### Calculated density of states near the Fermi level and mean nearest-neighbour distance of films that contain aluminium

Calculated values of the density of states near the Fermi level and mean nearest-neighbour distance for 8 films that contain aluminium are summarized below. The calculations used r2SCAN as implemented in the unnamed code.

\begin{tabular}{lrrrr}
\hline
crystal & crystal structure & film & DOS within 0.2 eV of the Fermi level (states/eV per atom) & mean nearest-neighbour distance (Å) \\
\hline
Al3Cu2(010) & – & 9 Å, Al at the surface & 0.33 & 2.5149 \\
NbAl5(10-10) & P6\_322 & 8.7 Å & 0.46 & 2.7086 \\
AlAu2(001) & I4/mmm & 13.1 Å & 0.26 & 2.7252 \\
Al2CoNi(001) & P2\_1 & 9.1 Å & 0.57 & 2.3595 \\
LaTiAl4(11-20) & P6/mmm & 6.7 Å & 0.62 & 2.7531 \\
Al4CuRu(100) & I422 & 8.9 Å & 0.50 & 2.5061 \\
AlRh(110) & CsCl type & 12.7 Å & 0.30 & 2.5329 \\
AlCo(110) & CsCl type & 12.0 Å & 0.45 & 2.4136 \\
\hline
\end{tabular}

The mean nearest-neighbour distance does not follow the density of states near the Fermi level in any evident way here. Of all entries, LaTiAl4(11-20) shows the highest density of states near the Fermi level and AlAu2(001) the lowest, at 0.62 states/eV per atom and 0.26 states/eV per atom respectively.